We calculated the distance to the site's neighbours, change in volume per atom and density of states near the Fermi level of 18 point defects in crystals that contain silicon using PBEsol as implemented in VASP 6.6.1. The table below collects the values.

| crystal | crystal structure | defect | mean distance to neighbours (Å) | change in volume (%) | DOS within 0.4 eV of the Fermi level (states/eV per atom) |
|---|---|---|---|---|---|
| HfCoNiSi2 | C2/m | Ge-doped, cell of 30 atoms | 2.2976 | 0.638 | 0.6 |
| TaSi2 | P6_422 | Sb-doped, cell of 27 atoms | 2.9132 | 2.342 | 0.3 |
| Si5Sn7 | P3m1 | 14.3% Al | 2.6478 | -3.374 | 0.2 |
| Ta5Si3 | P6_3/mcm | Sc-doped, cell of 32 atoms | 2.6465 | 0.319 | 0.7 |
| ZrTiSi2Ge2 | C2 | As-doped, cell of 36 atoms | 2.9637 | 0.371 | 0.3 |
| Ti5Si3 | P6_3/mcm | W-doped, cell of 32 atoms | 2.5837 | -0.218 | 0.7 |
| NiSi | Pnma | 12.5% Ge | 2.4620 | 1.440 | 0.3 |
| HfTi3Si4 | Pm | 6.25% As | 2.6070 | 0.352 | 0.4 |
| PdPtSi2 | Pmc2_1 | 12.5% Ge | 2.6367 | 1.217 | 0.3 |
| W3MoSi7Ge | Pm | 7.14% Al | 2.6490 | 0.667 | 0.2 |
| Cr3Si | Pm-3n | 12.5% As | 2.5174 | 0.507 | 0.7 |
| Si5C | P-6m2 | 16.7% O | 2.1427 | -0.868 | 0.2 |
| NiSi2 | fluorite | Ge-doped, cell of 24 atoms | 2.3825 | 0.928 | 0.3 |
| Ti5NiPd2Si8 | Pm | 20% Ta | 2.6188 | 0.673 | 0.5 |
| CoNi3Si4 | Pmn2_1 | 8.33% Ag | 2.5796 | 2.347 | 0.3 |
| Si7Sn | P3m1 | Al-doped, cell of 32 atoms | 2.4112 | -1.210 | 0.1 |
| MoSiC2 | P3m1 | 4.17% P | 2.2003 | 1.775 | 0.5 |
| TiSi2 | Cmcm | 10% W | 2.6568 | -0.277 | 0.3 |

No crystal in the table exceeded the change in volume per atom of CoNi3Si4 with 8.33% Ag, which came to 2.347 %, and none fell below the -3.374 % of Si5Sn7 with 14.3% Al. Knowing the density of states near the Fermi level of a crystal here said little about its change in volume per atom.